Data set: lattice parameter a, Poisson's ratio, product of resistivity and mean free path and Drude plasma energy of crystals with the bcc structure

Here we report the lattice parameter a, Poisson's ratio, product of resistivity and mean free path and Drude plasma energy for 6 crystals with the bcc structure, all calculated with PBEsol using SIESTA.

| crystal | a (Å) | Poisson's ratio | resistivity × mean free path (×10⁻¹⁶ Ω m²) | Drude plasma energy (eV) |
|---|---|---|---|---|
| Na | 4.154 | 0.30 | 13.8 | 6.2 |
| W | 3.158 | 0.29 | 8.1 | 7.8 |
| Mo | 3.137 | 0.31 | 5.9 | 8.8 |
| Cr | 2.817 | 0.29 | 5.8 | 7.3 |
| Nb | 3.280 | 0.42 | 3.9 | 9.4 |
| Ta | 3.280 | 0.35 | 4.1 | 9.1 |

As a rule, though not without exceptions, the Drude plasma energy is higher where the Poisson's ratio is higher. The tendency does not hold for Na and W. Although Na has a higher Poisson's ratio (0.30, against 0.29 for W), its Drude plasma energy of 6.2 eV is lower than the 7.8 eV of W.